**Calculated defect formation energy and maximum gap near the Fermi level of point defects in crystals that contain chlorine**

Listed here are 8 point defects in crystals that contain chlorine with their defect formation energy and maximum gap near the Fermi level. The values were calculated with PBE, using the unnamed code.

```
crystal      crystal structure                                                                        defect  defect formation energy (eV)  max. gap near the Fermi level (eV)
Ag4Br3Cl                 Pm-3m                                              H interstitial, cell of 33 atoms                         1.422                                1.04
Ba3CaCl4F4                I4mm                                    Ba vacancy (site 1 of 2), cell of 23 atoms                         8.833                                2.79
InCl                      Cmcm                                                  Cl vacancy, cell of 23 atoms                         2.914                                1.18
CsCaCl3                   Cmmm         Cs vacancy, −1.5% biaxial strain in the (110) plane, cell of 29 atoms                         5.369                                5.53
CsRbNi2Cl6               P-6m2                                    Cl vacancy (site 2 of 2), cell of 29 atoms                         1.825                                0.53
Cs2Rb2BrCl3               Pmm2  Cl-on-Br antisite, +0.8% biaxial strain in the (100) plane, cell of 32 atoms                        -0.291                                4.55
Cs2PtCl6                 Fm-3m                                                  Pt vacancy, cell of 35 atoms                         4.541                                0.64
Na4Li2MnCl8             I4/mmm                                           Na-on-Li antisite, cell of 30 atoms                        -0.205                                2.40
```

The values give no sign of a systematic link between the defect formation energy and the maximum gap near the Fermi level. No crystal in the table exceeds the maximum gap near the Fermi level of the Cs vacancy in CsCaCl3, which is 5.53 eV, and none falls below that of the Cl vacancy in CsRbNi2Cl6, which is 0.53 eV. The energies given are for neutral defects, with atoms added or removed by exchange with the pure elements.